## Table of density of states near the Fermi level and work function for films that contain nickel

Each of the 6 films that contain nickel in this table has its density of states near the Fermi level and work function given, calculated with AM05 in SIESTA. Before these calculations, the structures had been relaxed with PBE.

| crystal | crystal structure | film | DOS within 0.2 eV of the Fermi level (states/eV per atom) | work function (eV) |
|---|---|---|---|---|
| NbNiSi(101) | P4_2/mmc | 9.9 Å | 0.9 | 3.065 |
| ZrNiP2(100) | P4/nmm | 5.4 Å | 0.6 | 4.076 |
| Ni3Au2Sn2(001) | C2/m | 15.1 Å | 0.7 | 4.162 |
| NiSi(001) | Pnma | 8.4 Å | 0.5 | 4.265 |
| Ni2SiGe(100) | Pmn2_1 | 6.8 Å | 0.4 | 4.380 |
| NiRu(101) | P4/mmm | 17.0 Å | 1.5 | 4.966 |

Sorting by work function does not bring the density of states near the Fermi level into any clear order. If we group by whether the crystals contain silicon, the 3 that do average 0.6 states/eV per atom in density of states near the Fermi level, and the others 0.9 states/eV per atom. The density of states near the Fermi level ranges from 0.4 states/eV per atom for Ni2SiGe(100) up to 1.5 states/eV per atom for NiRu(101).